The following table gives work function and density of states near the Fermi level for 8 films with (110) faces. The values were obtained with LDA, as implemented in CP2K 2026.2. Structural relaxation was done separately, with PBE, before these calculations.

```
crystal,crystal structure,film,work function (eV),DOS within 0.2 eV of the Fermi level (states/eV per atom)
ZnCu(110),CsCl type,10.5 Å,5.0,0.3
NiSi2(110),fluorite,9.6 Å,4.9,0.3
AlNi(110),CsCl type,14.3 Å,4.9,0.5
AlCu2Mo(110),P4/mmm,5.9 Å,4.8,0.7
TiSiGe(110),F222,6.4 Å,4.8,0.5
TiAl(110),P4/mmm,8.0 Å,4.1,1.1
YAlSi(110),Cmcm,7.5 Å,4.1,0.6
LaHg(110),CsCl type,13.8 Å,3.4,1.2
```

As a tendency, the density of states near the Fermi level is lower for the crystals with a larger work function. The tendency fails for AlCu2Mo(110) and YAlSi(110). Although AlCu2Mo(110) has the larger work function, 4.8 eV against 4.1 eV, its density of states near the Fermi level of 0.7 states/eV per atom is higher than the 0.6 states/eV per atom of YAlSi(110). Crystals that contain silicon, 3 in this table, reach a mean density of states near the Fermi level of 0.5 states/eV per atom. The remaining crystals have a mean of 0.8 states/eV per atom.